Crystals of the CsCl type compared by elastic constant C12, net spin moment per atom and lattice parameter a

Using Quantum ESPRESSO 7.5, the elastic constant C12, net spin moment per atom and lattice parameter a of 9 crystals of the CsCl type were calculated with PBEsol. The results are set out in the table below.

```
crystal,C12 (GPa),net moment per atom (μB),a (Å)
CoCu,205.50,0.740,2.789
FePt,276.88,1.705,3.011
CoAg,164.87,0.840,3.013
VFe,199.77,0.377,2.839
AlFe,145.82,0.354,2.845
FePd,216.99,1.702,3.003
MnZn,133.88,1.400,2.936
FeRh,190.22,2.114,2.968
FeCo,182.02,2.267,2.800
```

The highest elastic constant C12 in the table belongs to FePt, at 276.88 GPa, and the lowest to MnZn, at 133.88 GPa. There is no obvious connection here between net spin moment per atom and elastic constant C12.